### Crystals that contain tantalum: densities of states near the Fermi level

I ran PBEsol calculations in GPAW for 10 crystals that contain tantalum. The table gives their densities of states near the Fermi level. Before these calculations, the structures were relaxed with PBE+D3(BJ). The mean atomic mass was not calculated. It is read off from the formula of each crystal.

```
crystal    structure  DOS within 0.2 eV of the Fermi level (states/eV per atom)  mean atomic mass (u)
ZrTaS4          P2/m                                                       0.34                  66.7
Ta2SnS6         C2/m                                                       0.23                  74.8
TaS2        P6_3/mmc                                                       0.75                  81.7
TaReS4         P-6m2                                                       0.70                  82.6
TaBiS4         P-6m2                                                       0.73                  86.4
TaGaSe4         P2/m                                                       0.31                  94.4
TaSnSe4        P-3m1                                                       0.34                 102.6
TaSbAs2I2      P-6m2                                                       0.72                 117.7
TaSnTe4         P2/m                                                       0.43                 135.0
TaBi2SbI2      P-6m2                                                       0.69                 162.4
```

I see no clear relation between density of states near the Fermi level and mean atomic mass in this table. TaS2 comes out with the highest density of states near the Fermi level, 0.75 states/eV per atom. At the other end is Ta2SnS6, with 0.23 states/eV per atom. The mean density of states near the Fermi level is 0.33 states/eV per atom for the 3 crystals that contain tin. It is 0.61 states/eV per atom for all others.